For 14 crystals of space group Pm, the Young's modulus, mean nearest-neighbour distance and bulk modulus listed in the table are results of calculations carried out with UPET at the PET-MAD-S 1.6+D3(BJ) level.

\begin{tabular}{lrrr}
\hline
crystal & Young's modulus (GPa) & mean nearest-neighbour distance (Å) & bulk modulus (GPa) \\
\hline
Sb8Se5S7 & 34.4 & 2.5526 & 23.10 \\
Bi4S4Br3Cl & 31.4 & 2.7344 & 23.27 \\
In8Te2Se3S3 & 36.7 & 2.6057 & 27.27 \\
Al8Te3Se3S2 & 39.5 & 2.4415 & 27.41 \\
InSb3Te4Se2 & 43.1 & 2.8827 & 30.58 \\
W2Mo2Te5S3 & 58.2 & 2.5324 & 35.40 \\
La2BrCl5 & 46.3 & 2.9497 & 35.78 \\
WMoSe3S & 83.5 & 2.4642 & 47.96 \\
Cd3HgSe2S2 & 39.8 & 2.5662 & 55.66 \\
Ga2In2SbAsP2 & 84.1 & 2.4512 & 62.70 \\
In4AsP3 & 74.9 & 2.5532 & 64.82 \\
Ga4AsP3 & 119.5 & 2.3583 & 77.94 \\
Al4AsP3 & 116.7 & 2.3715 & 80.51 \\
Si3GeSn2N8 & 192.1 & 1.7971 & 151.17 \\
\hline
\end{tabular}

The data suggest that the bulk modulus is generally higher in crystals whose Young's modulus is higher. One pair that goes against it is W2Mo2Te5S3 and Cd3HgSe2S2. Although W2Mo2Te5S3 has the higher Young's modulus, 58.2 GPa compared with 39.8 GPa, its bulk modulus of 35.40 GPa is lower than the 55.66 GPa of Cd3HgSe2S2.